# A table of maximum gap near the Fermi level and change in volume per atom for sulfur-doped crystals

The table below lists the maximum gap near the Fermi level and change in volume per atom of 8 sulfur-doped crystals, all calculated with PBE in CP2K 2026.2.

| crystal | crystal structure | defect | max. gap near the Fermi level (eV) | change in volume (%) |
|---|---|---|---|---|
| Al3SbAs2 | I-4m2 | S-doped, cell of 30 atoms | 1.2 | -2.6 |
| Ge2SnTe2Se | P3m1 | S-doped, cell of 24 atoms | 0.4 | -2.0 |
| CsCaYTe3 | Cmcm | S-doped, cell of 36 atoms | 1.4 | -1.5 |
| Al2SbAs | P-4m2 | S-doped, cell of 32 atoms | 0.6 | -0.3 |
| AlIn2AsP2 | I-4m2 | S-doped, cell of 30 atoms | 0.7 | 0.2 |
| ScInN2 | P2/m | S-doped, cell of 24 atoms | 1.1 | 4.9 |
| Si5GeN8 | Pm | S-doped, cell of 28 atoms | 2.0 | 5.0 |
| Ge3N4 | I-43d | S-doped, cell of 28 atoms | 0.8 | 5.8 |

Of all the crystals in the table, S-doped Ge3N4 has the largest change in volume per atom at 5.8 %, while S-doped Al3SbAs2 has the smallest change in volume per atom at -2.6 %. We looked for a connection between the change in volume per atom and the maximum gap near the Fermi level in these data, but there is no clear one. On average, the change in volume per atom is 5.2 % for the 3 crystals that contain nitrogen and -1.2 % for the rest.